# Values of mean nearest-neighbour distance and band gap for crystals that contain iodine

For 15 crystals that contain iodine, the table gives the mean nearest-neighbour distance and band gap as calculated with PBEsol in VASP. Only the mean atomic mass is taken directly from the formula. Band gaps from PBEsol usually lie below the measured values.

| crystal | structure | mean atomic mass (u) | mean nearest-neighbour distance (Å) | band gap (eV) |
|---|---|---|---|---|
| Tl3I2Br | P4/mmm | 157.8 | 3.500 | 1.45 |
| Hg2AsI | P3m1 | 150.8 | 2.791 | 0.00 |
| Cs2Pb2I3Br3 | Cmmm | 130.1 | 3.163 | 1.30 |
| SrHfI2 | P-3m1 | 130.0 | 3.067 | 0.00 |
| Cs2AuAsI6 | Fm-3m | 129.9 | 3.106 | 0.00 |
| SrSnI2 | P-3m1 | 115.0 | 3.356 | 0.00 |
| CsGeI2Br | Pmm2 | 107.8 | 2.969 | 0.54 |
| KNaAgI3 | Pmm2 | 91.8 | 3.025 | 2.26 |
| KLi3Tl2I3Br3 | Cm | 90.8 | 2.973 | 2.50 |
| Cd2P3I | C2/c | 74.1 | 2.451 | 1.06 |
| K4I3Cl | Pm-3m | 71.6 | 3.437 | 4.04 |
| RbICl2 | R-3m | 70.8 | 2.782 | 2.08 |
| AgIO3 | P6_3 | 56.6 | 1.959 | 2.01 |
| Li2HIO | Pnma | 31.6 | 1.679 | 4.34 |
| NaH2IO2 | Cmcm | 30.7 | 1.911 | 2.44 |

As a tendency, crystals whose mean atomic mass is higher also have a larger mean nearest-neighbour distance. The tendency does not hold for Hg2AsI and K4I3Cl: the mean atomic mass of Hg2AsI is higher (150.8 u against 71.6 u), but its mean nearest-neighbour distance, 2.791 Å, is smaller than that of K4I3Cl, 3.437 Å. No crystal in the table exceeds the mean nearest-neighbour distance of Tl3I2Br (3.500 Å), and none falls below that of Li2HIO (1.679 Å).